Table of change in volume per atom and distance to the site's neighbours, point defects in crystals that contain copper

The table below lists change in volume per atom and distance to the site's neighbours for 11 point defects in crystals that contain copper. All values were calculated with EAM in LAMMPS 22 Jul 2025.

```
crystal,crystal structure,defect,change in volume (%),mean distance to neighbours (Å)
Cu3Ag3Au2,P4mm,"Pt-doped, cell of 32 atoms",-0.74,2.73
CoCu3,Cmcm,4.17% Au,1.30,2.59
AlNiCuAg,F-43m,"Pb-doped, cell of 32 atoms",3.58,2.82
Al7Cu,P2/m,"Pb-doped, cell of 32 atoms",3.76,3.01
Al5Cu,P-3m1,"Au-doped, cell of 24 atoms",1.18,2.80
NiCu8Pt3,Pmmm,6.25% Co,0.07,2.54
CuAu3,P4/mmm,"Co-doped, cell of 32 atoms",-0.20,2.74
Cu3Ag,P4/mmm,"8.33% Au, −2% biaxial strain in the (001) plane",2.07,2.70
AlNiCu2,P2/m,"25% Au, +3.6% biaxial strain in the (010) plane",4.02,2.67
ZrCu5,F-43m,"Ti-doped, cell of 24 atoms",0.23,2.83
Ta2Cu3Ag,P3m1,12.5% W,0.31,2.81
```

- Knowing the change in volume per atom of a crystal in this table does not help predict its distance to the site's neighbours.
- The change in volume per atom ranges from -0.74 % for Pt-doped Cu3Ag3Au2 to 4.02 % for AlNiCu2 with 25% Au.
- Grouped by whether they contain aluminium: mean change in volume per atom is 3.13 % for the 4 that do and 0.43 % for those that do not.